# Outward shift of the neighbours and gap between filled and empty levels of selected sulfur vacancies

The outward shift of the neighbours and gap between filled and empty levels of 11 sulfur vacancies were determined by PBEsol calculations in VASP 6.6.1 and are presented below.

| crystal | crystal structure | defect | mean outward shift of neighbours (Å) | gap between filled and empty levels (eV) |
|---|---|---|---|---|
| V2SiS2N2 | P-6m2 | S vacancy, cell of 27 atoms | 0.08 | 0.000 |
| Sn4Se3S5 | Cm | S vacancy (site 1 of 4), cell of 23 atoms | 0.07 | 0.000 |
| CdPb2SeS2 | P-3m1 | S vacancy, cell of 23 atoms | −0.01 | 0.050 |
| HfSiS | P4/nmm | S vacancy, −1% biaxial strain in the (001) plane, cell of 23 atoms | −0.02 | 0.000 |
| HfTiSO | P3m1 | S vacancy, cell of 35 atoms | −0.04 | 0.000 |
| ZnIn2S4 | spinel | S vacancy, cell of 27 atoms | −0.05 | 0.596 |
| Cd8SeS7 | Cmmm | S vacancy (site 3 of 3), cell of 31 atoms | −0.07 | 0.000 |
| Li3BS3 | Pnma | S vacancy (site 2 of 2), cell of 27 atoms | −0.18 | 1.366 |
| Zn4SeS3 | P3m1 | S vacancy (site 2 of 3), cell of 31 atoms | −0.19 | 1.216 |
| ZnCdSeS | R3m | S vacancy, cell of 27 atoms | −0.30 | 1.813 |
| Cd2SbPS6 | – | S vacancy (3-fold site), sheet, cell of 29 atoms | −0.31 | 1.437 |

In general, the gap between filled and empty levels is smaller where the outward shift of the neighbours is larger, although the relation is not strict. A counterexample is given by the S vacancy in CdPb2SeS2 and the S vacancy in Cd8SeS7. With an outward shift of the neighbours of −0.01 Å, the S vacancy in CdPb2SeS2 exceeds the S vacancy in Cd8SeS7 (−0.07 Å) in this respect, but its gap between filled and empty levels, 0.050 eV, is larger than the 0.000 eV found for the S vacancy in Cd8SeS7. For the 3 entries that contain zinc, the mean gap between filled and empty levels amounts to 1.208 eV, as against 0.357 eV for the rest.